# Table of density of states near the Fermi level and Fermi velocity for crystals of two elements

Calculations with TPSS in VASP gave the density of states near the Fermi level and Fermi velocity of 10 crystals of two elements shown in the table. The calculations use structures previously relaxed with PBEsol. Mean atomic mass is derived from the formula, not from the calculations.

| crystal | structure | DOS within 0.2 eV of the Fermi level (states/eV per atom) | mean atomic mass (u) | mean Fermi velocity (×10⁵ m/s) |
|---|---|---|---|---|
| MgPd3 | Cu3Au type | 0.978 | 86 | 3.6 |
| TaMo | R-3m | 0.896 | 138 | 5.7 |
| AlMo3 | R-3m | 0.819 | 79 | 4.3 |
| CuPt | Pmmn | 0.770 | 129 | 3.7 |
| CoCu | WC type | 0.755 | 61 | 4.0 |
| FeNi | P4/mmm | 0.610 | 57 | 4.9 |
| CuO | P4_2/mmc | 0.542 | 40 | 3.1 |
| WN | WC type | 0.496 | 99 | 7.3 |
| NbN | rock salt | 0.473 | 53 | 8.4 |
| ScAl3 | Cu3Au type | 0.312 | 31 | 7.6 |

Crystals with a higher mean atomic mass tend to have a higher density of states near the Fermi level. One exception: mean atomic mass is 99 u for WN and 61 u for CoCu, while density of states near the Fermi level is 0.496 states/eV per atom for WN and 0.755 states/eV per atom for CoCu, so the density of states near the Fermi level of WN is lower despite its higher mean atomic mass. The tendency also fails for CuPt relative to MgPd3. With mean atomic mass values of 129 u and 86 u, CuPt has the higher mean atomic mass, whereas its density of states near the Fermi level of 0.770 states/eV per atom is lower than the value of 0.978 states/eV per atom for MgPd3.